# Results for point defects in crystals that contain gallium: defect formation energy and gap between filled and empty levels

This table gives calculated values of the defect formation energy and gap between filled and empty levels for 10 point defects in crystals that contain gallium. All calculations were carried out with PBE in Quantum ESPRESSO 7.5.

\begin{tabular}{lrrrr}
\hline
crystal & crystal structure & defect & defect formation energy (eV) & gap between filled and empty levels (eV) \\
\hline
AlGaS3 & C2/m & Al interstitial, cell of 31 atoms & 1.37 & 0.0 \\
Al5GaN6 & Cm & Ga interstitial, cell of 37 atoms & 9.59 & 0.0 \\
Ga2In2AsN3 & Pm & As vacancy, cell of 31 atoms & 1.45 & 0.0 \\
Ga3SbAsP & P3m1 & As vacancy, cell of 23 atoms & 2.63 & 0.0 \\
GaInAsP & R3m & Ga-on-In antisite, cell of 28 atoms & -0.30 & 0.1 \\
Al2GaP3 & Cm & Al vacancy (site 4 of 4), cell of 23 atoms & 3.86 & 0.1 \\
Ga2AsP & P-4m2 & P-on-Ga antisite, +1\% biaxial strain in the (001) plane, cell of 32 atoms & 2.43 & 0.2 \\
MgZnGa4O8 & F-43m & O vacancy (next to 3 Ga and 1 Mg), cell of 27 atoms & 5.21 & 1.2 \\
GaAlN2 & P3m1 & Al-on-Ga antisite (site 1 of 2), cell of 32 atoms & -1.87 & 2.7 \\
Al2GaBN4 & Aem2 & B-on-Al antisite (site 1 of 2), cell of 32 atoms & 2.41 & 3.0 \\
\hline
\end{tabular}

Knowing the defect formation energy of a crystal in this table tells us little about its gap between filled and empty levels. The defect formation energy hardly distinguishes the P-on-Ga antisite in Ga2AsP from the B-on-Al antisite in Al2GaBN4, with 2.43 eV against 2.41 eV. The gap between filled and empty levels, by contrast, is 0.2 eV for the P-on-Ga antisite in Ga2AsP and 3.0 eV for the B-on-Al antisite in Al2GaBN4. Averaged over the 4 crystals that contain nitrogen, the gap between filled and empty levels is 1.4 eV. The remaining crystals average 0.3 eV.